We calculated the band gaps of 10 crystals of space group Imm2 with LDA, using VASP, and the results are collected in the table. Before these calculations, the structures had been relaxed with a different method, r2SCAN. The column for mean atomic mass is determined by the formula alone, not by the calculations.

```
crystal      band gap (eV)  mean atomic mass (u)
Na5LiC6                3.3                  16.2
Al2Ga3P5               1.4                  41.8
Mg2Zn2CdSe5            1.2                  68.7
Mg2Zn2CdO5             0.9                  37.2
Ga5AsP3N               0.4                  53.0
Ti2NbMoN2              0.0                  52.1
In5Sb3As2              0.0                 108.9
Ta2V2Si7Ge             0.0                  61.1
CdHg2S3                0.0                 101.6
TiAu7Pt                0.0                 180.2
```

On the whole, crystals with a higher mean atomic mass have a smaller band gap, though there are exceptions. The tendency does not always hold. For Mg2Zn2CdSe5 the mean atomic mass is 68.7 u, for Ti2NbMoN2 it is 52.1 u. The band gap of Mg2Zn2CdSe5 is 1.2 eV, which is larger than the 0.0 eV of Ti2NbMoN2.